# Calculated volume per atom and net spin moment per atom of crystals that contain osmium

The table lists volume per atom and net spin moment per atom for 14 crystals that contain osmium, calculated with PBE+U in VASP 6.6.1. The mean atomic mass follows directly from the composition and was not calculated.

```
crystal              mean atomic mass (u)  volume per atom (Å³)  net moment per atom (μB)
Eu6Zn15Os8 (Fm-3m)                    118                  18.7                      1.44
Gd6Al16Os7 (Fm-3m)                     93                  17.7                      1.53
Gd2Co3OsGe4 (P-4m2)                    97                  16.8                      1.33
GdFe6Os4Mo2 (Immm)                    111                  14.9                      0.49
EuOs2C2 (Fddd)                        111                  14.5                      1.40
Ba2NiOsO6 (P-3m1)                      62                  13.8                      0.40
Ba2VOsO6 (P-3m1)                       61                  13.7                      0.08
Sr3MnOs2O9 (Cmcm)                      56                  13.4                      0.00
MnAgOsO4 (P4_122)                      60                  13.1                      0.29
GdPd2Os2B4 (P4_2)                      88                  13.1                      0.79
Ca2MnOsO6 (I4/m)                       42                  12.2                      0.30
FeOsO4 (C2/m)                          52                  10.9                      0.63
CrOsO4 (C2/m)                          51                  10.7                      0.32
GdOsB4 (Pbam)                          65                  10.4                      1.17
```

The volume per atom is largest for Eu6Zn15Os8, at 18.7 Å³, and smallest for GdOsB4, at 10.4 Å³. A higher mean atomic mass is mostly found in crystals whose volume per atom is larger. The trend fails for Sr3MnOs2O9 against GdOsB4. Volume per atom: 13.4 Å³ and 10.4 Å³. Mean atomic mass: 56 u and 65 u. So Sr3MnOs2O9 has the larger volume per atom, yet its mean atomic mass is lower. Split by whether they contain oxygen, the crystals give mean volume per atom values of 12.5 Å³ (7 crystals) and 15.2 Å³ (the rest).